This table covers 18 point defects in crystals that contain potassium. For each, it gives the defect formation energy and maximum shift of a host atom. We calculated them with PBEsol in the unnamed plane-wave code.

| crystal | crystal structure | defect | defect formation energy (eV) | max. shift of a host atom (Å) |
|---|---|---|---|---|
| K2NbSbO6 | Pmm2 | Sb vacancy, cell of 39 atoms | 11.78 | 0.14 |
| K2CO3 | C2/c | C vacancy, cell of 35 atoms | 6.71 | 0.80 |
| Rb3KH2F2 | I4/mmm | F vacancy, cell of 31 atoms | 6.00 | 0.20 |
| K2WO4 | C2/m | K vacancy (site 2 of 2), cell of 27 atoms | 5.20 | 0.31 |
| K2BrCl | P4/mmm | K vacancy (next to 2 Br and 4 Cl), cell of 31 atoms | 5.10 | 0.19 |
| KLaHf2O6 | I-42m | La-on-Hf antisite, cell of 40 atoms | 4.90 | 0.26 |
| KBiS2 | R-3m | Bi vacancy, cell of 27 atoms | 4.85 | 0.23 |
| KNbO3 | P4mm | K vacancy, cell of 29 atoms | 4.55 | 0.04 |
| KLaTi2O6 | Amm2 | K vacancy, cell of 39 atoms | 4.19 | 0.07 |
| K4Br3Cl | Im-3m | K vacancy, cell of 31 atoms | 4.11 | 0.24 |
| K2TaNbO6 | P4/mmm | H interstitial, cell of 41 atoms | 3.00 | 0.20 |
| K2PdC2 | P-3m1 | Pd vacancy, cell of 29 atoms | 1.62 | 0.10 |
| KBe2BO3F2 | R32 | Li interstitial, cell of 37 atoms | 1.55 | 0.70 |
| KHg2 | Imma | K vacancy, cell of 23 atoms | 1.28 | 0.09 |
| K2HfSb2S6 | P-3 | S interstitial, cell of 34 atoms | 0.72 | 0.43 |
| K3Ta2NbO9 | P4/mmm | Nb-on-Ta antisite, cell of 30 atoms | 0.70 | 0.06 |
| RbKAlAgF6 | F-43m | Ag vacancy, cell of 39 atoms | 0.41 | 0.35 |
| K2Mg3Ga3 | R3m | Mg vacancy (next to 4 Ga and 4 K), cell of 31 atoms | -1.07 | 0.65 |

We find no clear link between the maximum shift of a host atom and the defect formation energy here. Of all crystals here, the Sb vacancy in K2NbSbO6 has the highest defect formation energy, with 11.78 eV. At the other end is the Mg vacancy in K2Mg3Ga3, with -1.07 eV. The energies are for neutral defects. Atoms are taken from or given to the pure elements.